## Calculated Poisson's ratio, lattice parameter c and elastic constant C13 for crystals of space group R3 that contain oxygen

Each row is one of 9 crystals of space group R3 that contain oxygen, and the columns give the Poisson's ratio, lattice parameter c and elastic constant C13. The numbers are calculated, using LDA as implemented in VASP 6.6.1.

```
crystal,Poisson's ratio,c (Å),C13 (GPa)
SnPbBi2O6,0.410,14.6685,62.5
ScIn3O6,0.333,14.3568,129.3
Li2NbBiO6,0.316,13.9670,26.1
AlGa2InO6,0.310,13.4552,134.4
MgZnGe2O6,0.305,13.6643,104.4
ScAl2GaO6,0.292,13.3843,140.3
MgZnSi2O6,0.286,13.5406,100.4
Na2TaNbO6,0.280,13.5504,95.2
LaScAlBiO6,0.274,13.5015,85.1
```

As a rough pattern, crystals with a larger lattice parameter c also tend to have a higher Poisson's ratio, though not every pair follows it. Not every pair fits. For Na2TaNbO6 the lattice parameter c is 13.5504 Å and for AlGa2InO6 it is 13.4552 Å, so Na2TaNbO6 is ahead there. Its Poisson's ratio, however, is lower: 0.280 for Na2TaNbO6, 0.310 for AlGa2InO6.